Computed density of states near the Fermi level, work function and maximum atomic spin moment across films with (100) faces that contain nickel

The table lists the density of states near the Fermi level, work function and maximum atomic spin moment of 15 films with (100) faces that contain nickel, calculated with r2SCAN in VASP. Structural relaxation preceded these calculations and was carried out with PBEsol.

| crystal | crystal structure | film | DOS within 0.2 eV of the Fermi level (states/eV per atom) | work function (eV) | max. spin moment of an atom (μB) |
|---|---|---|---|---|---|
| Sc2InFeNi(100) | – | 7 Å, Fe at the surface | 0.8 | 3.399 | 2.7 |
| FeNi(100) | P4/nmm | 4.9 Å | 1.0 | 4.297 | 3.1 |
| MnGaNi2(100) | I4/mmm | 5.6 Å | 0.6 | 4.383 | 4.1 |
| NiCu2(100) | Immm | 3.7 Å | 0.5 | 4.442 | 0.7 |
| FeCoNi(100) | I4mm | 4.9 Å | 0.9 | 4.471 | 3.1 |
| Fe3NiP2(100) | Pmn2_1 | 3.5 Å | 0.8 | 4.501 | 2.6 |
| FeNi4Pd2(100) | C2/m | 12.7 Å | 1.0 | 4.544 | 3.2 |
| Fe5Ni2(100) | C2/m | 4.1 Å | 0.9 | 4.586 | 3.0 |
| CoNi6(100) | C2/m | 14.9 Å | 1.1 | 4.632 | 1.9 |
| Fe2Ni5(100) | C2/m | 10.0 Å | 0.9 | 4.649 | 3.0 |
| FeNi4(100) | – | 7 Å, Ni at the surface | 1.1 | 4.680 | 3.0 |
| FeNi3(100) | Pmmn | 4.0 Å | 0.9 | 4.896 | 3.2 |
| FeNi2Pd2Pt(100) | C2 | 8.7 Å | 0.8 | 5.011 | 3.4 |
| CoNiCu(100) | – | 12 Å, Co at the surface | 0.8 | 5.309 | 2.0 |
| CoNi2Cu2Rh(100) | – | 12 Å, Rh at the surface | 0.8 | 5.373 | 1.9 |

The density of states near the Fermi level varies without clear dependence on the maximum atomic spin moment in this table. At 4.1 μB, the maximum atomic spin moment of MnGaNi2(100) is the largest in the set. That of NiCu2(100), 0.7 μB, is the smallest.